Listed below are 10 crystals that contain cadmium with their band gap, volume per atom and density. All values were calculated with r2SCAN, using the unnamed code.

| crystal | structure | band gap (eV) | volume per atom (Å³) | density (g/cm³) |
|---|---|---|---|---|
| CdHg3Te4 | P-43m | 0.000 | 35.46 | 7.17 |
| CdHgS2 | R3m | 0.511 | 25.71 | 6.09 |
| CdS | R3m | 1.612 | 25.40 | 4.72 |
| Cd2Ge | antifluorite | 0.000 | 23.17 | 7.11 |
| Cd2Ge3 | C2/m | 0.000 | 20.86 | 7.05 |
| CdO | wurtzite | 0.180 | 16.25 | 6.56 |
| CdHgO2 | P4/nmm | 0.000 | 13.72 | 10.44 |
| CdSbO3 | R3 | 1.567 | 13.52 | 6.93 |
| Zn2CdO3 | Cmc2_1 | 0.682 | 13.10 | 6.15 |
| CdCoO2 | P4/nmm | 0.000 | 11.37 | 7.43 |

Cd2Ge3 and CdSbO3 have nearly the same density (7.05 g/cm³ and 6.93 g/cm³) but clearly different band gap: 0.000 eV against 1.567 eV. As a rule, though with exceptions, a crystal with a higher density here has a smaller band gap. Not every pair follows the tendency. CdSbO3 has a higher density than CdHgS2 (6.93 g/cm³ and 6.09 g/cm³), but its band gap is larger (1.567 eV and 0.511 eV).